The band gaps of crystals of two elements

We calculated the band gaps of 12 crystals of two elements. The calculations used DD-RSH-CAM and were run in VASP 6.6.1. These calculations start from structures relaxed with a different method, r2SCAN. The formula alone gives the mean atomic mass. No calculation was needed for it.

```
crystal             mean atomic mass (u)  band gap (eV)
CaF2 (fluorite)                    26.02          13.25
Al2O3 (R3m)                        20.39           7.97
CaO (rock salt)                    28.04           6.98
ZnS (wurtzite)                     48.72           4.15
GaN (wurtzite)                     41.87           3.74
In2O3 (C2/m)                       55.53           3.60
GeSe2 (I-42d)                      76.86           2.84
AlAs (wurtzite)                    50.95           2.45
ZnTe (zinc blende)                 96.49           2.41
Li3As (Fm-3m)                      23.94           1.94
AlSb (zinc blende)                 74.37           1.77
PbTe (rock salt)                  167.40           1.04
```

CaF2 has the largest band gap in the table, 13.25 eV. PbTe has the smallest, 1.04 eV. The mean atomic mass and the band gap tend to move in opposite directions. A higher mean atomic mass usually comes with a smaller band gap. Compare ZnS with Li3As. The mean atomic mass is 48.72 u for ZnS and 23.94 u for Li3As. The band gap is 4.15 eV for ZnS and 1.94 eV for Li3As, so it is larger for the crystal with the higher mean atomic mass.